The 12 crystals of space group P4/mmm in the table were treated with PBE in VASP 6.6.1, and their maximum zone-centre phonon frequency without LO shift and minimum optical phonon frequency are given as calculated.

```
crystal    max. phonon at Γ, no LO shift (cm⁻¹)  min. optical phonon at Γ (cm⁻¹)
SrCaHf2O6                                 801.3                           -131.4
LiZr2PO6                                  793.0                           -396.9
WSeO2                                     589.5                           -194.7
LiPSe2                                    348.2                           -354.8
Ta3Al5                                    313.6                             85.0
Tl2PdCl4                                  307.3                             23.2
Ga2Ru                                     266.6                            119.0
TaNi2Ru                                   251.9                            136.1
NiRu                                      228.1                            175.4
NiAu2Pd                                   204.5                             76.4
Zn2CdNi                                   199.7                             57.1
AlIn                                      194.3                            100.4
```

Among these crystals, the minimum optical phonon frequency is highest for NiRu (175.4 cm⁻¹) and lowest for LiZr2PO6 (-396.9 cm⁻¹). The maximum zone-centre phonon frequency without LO shift broadly decreases as the minimum optical phonon frequency increases across the table. The trend does not hold for Ga2Ru relative to Zn2CdNi. The minimum optical phonon frequency is higher for Ga2Ru (119.0 cm⁻¹) than for Zn2CdNi (57.1 cm⁻¹), while the maximum zone-centre phonon frequency without LO shift is higher for Ga2Ru (266.6 cm⁻¹) than for Zn2CdNi (199.7 cm⁻¹). Another counterexample concerns NiRu and AlIn. Although NiRu has the higher minimum optical phonon frequency of the two (175.4 cm⁻¹ versus 100.4 cm⁻¹), its maximum zone-centre phonon frequency without LO shift is higher (228.1 cm⁻¹ versus 194.3 cm⁻¹). Of the crystals listed, 3 contain oxygen. Their minimum optical phonon frequency averages -241.0 cm⁻¹, that of the others 46.4 cm⁻¹. Negative entries in the phonon table denote imaginary frequencies. Any such entry indicates that the structure is unstable in the given form.